None of the values below were measured. The bulk modulus, maximum zone-centre phonon frequency without LO shift and Young's modulus of these 9 crystals of four elements were calculated with MACE-MPA-0 in MACE.

```
crystal            bulk modulus (GPa)  max. phonon at Γ, no LO shift (cm⁻¹)  Young's modulus (GPa)
HfW2MoN4 (P-3m1)                354.6                                 576.9                 424.44
TiTa2Co8W (P3m1)                212.0                                 336.4                 197.45
NiPt7Si5Ge3 (Pm)                170.2                                 362.1                 157.99
ZrHfNi8As4 (Cmmm)               165.0                                 278.6                 160.40
TaAlCuAg (F-43m)                152.2                                 253.1                  76.44
NbCoCuAg (Pmmm)                 148.9                                 229.2                 105.51
K2ZrRuO6 (Fm-3m)                141.7                                 774.9                 190.69
Zn3HgTeS3 (Cm)                   48.8                                 274.8                  50.63
NaLiFe2Sb2 (P4mm)                37.7                                 369.6                  26.21
```

As a rule, bulk modulus and Young's modulus rise together in this table. Not every pair fits. With a bulk modulus of 170.2 GPa, NiPt7Si5Ge3 is ahead of K2ZrRuO6 at 141.7 GPa, but its Young's modulus of 157.99 GPa is lower than the 190.69 GPa of K2ZrRuO6. Looking at Young's modulus alone, HfW2MoN4 leads with 424.44 GPa, and NaLiFe2Sb2 trails with 26.21 GPa.